**Calculated band gap and ionisation energy of films that contain gallium**

The band gap and ionisation energy of 17 films that contain gallium are listed in the table below. All values were calculated at the HSE06@PBE level with GPAW. All calculations were performed on geometries previously relaxed with PBE.

| crystal | crystal structure | film | band gap (eV) | ionisation energy (eV) |
|---|---|---|---|---|
| Al2GaSbAs2(010) | – | 12 Å, Sb at the surface | 1.162 | 4.927 |
| GaIn2As3(11-20) | – | 11 Å, As at the surface | 1.154 | 5.241 |
| GaAs(10-10) | wurtzite | 10.6 Å | 1.419 | 5.275 |
| GaAlSb2(010) | Cm | 4.4 Å | 1.704 | 5.297 |
| Ga2InAsP2(100) | – | 8 Å, As at the surface | 1.928 | 5.524 |
| Al2Ga2SbP2N(11-20) | – | 8 Å, N at the surface | 2.002 | 5.686 |
| AlGa2In3As3P3(10-10) | P31m | 6.2 Å | 1.516 | 5.708 |
| Ga2CS(11-20) | R3m | 7.0 Å | 1.758 | 5.726 |
| Ga5InAs3P3(10-10) | P31m | 6.0 Å | 1.615 | 5.889 |
| AlGa2As2P(11-20) | P3m1 | 4.0 Å | 2.529 | 5.905 |
| GaInN2(11-20) | R3m | 5.1 Å | 1.412 | 5.955 |
| AlGa2P3(11-20) | P3m1 | 7.8 Å | 2.040 | 5.977 |
| GaAlP2(11-20) | R3m | 9.7 Å | 1.728 | 5.981 |
| AlGa3AsP3(010) | Cm | 3.9 Å | 2.626 | 6.063 |
| GaInP2(11-20) | P3m1 | 4.0 Å | 2.627 | 6.135 |
| GaN(110) | zinc blende | 6.4 Å | 2.621 | 6.648 |
| Ga2S3(010) | Cc | 13.1 Å | 2.731 | 6.861 |

The lowest ionisation energy is obtained for Al2GaSbAs2(010), with 4.927 eV, and the highest for Ga2S3(010), with 6.861 eV. Crystals with a larger band gap tend to have a higher ionisation energy as well. A deviation is observed for Ga2InAsP2(100) compared with GaInN2(11-20). Its band gap is larger (1.928 eV against 1.412 eV), but its ionisation energy (5.524 eV) is lower than that of GaInN2(11-20) (5.955 eV). An additional counterexample is provided by Al2Ga2SbP2N(11-20) relative to Ga5InAs3P3(10-10). The larger band gap is found for Al2Ga2SbP2N(11-20) (2.002 eV, as opposed to 1.615 eV), while the ionisation energy of Al2Ga2SbP2N(11-20), at 5.686 eV, is lower than that of Ga5InAs3P3(10-10) at 5.889 eV. When the crystals are grouped, the 3 that contain antimony show a mean ionisation energy of 5.303 eV, while the remainder show 5.921 eV.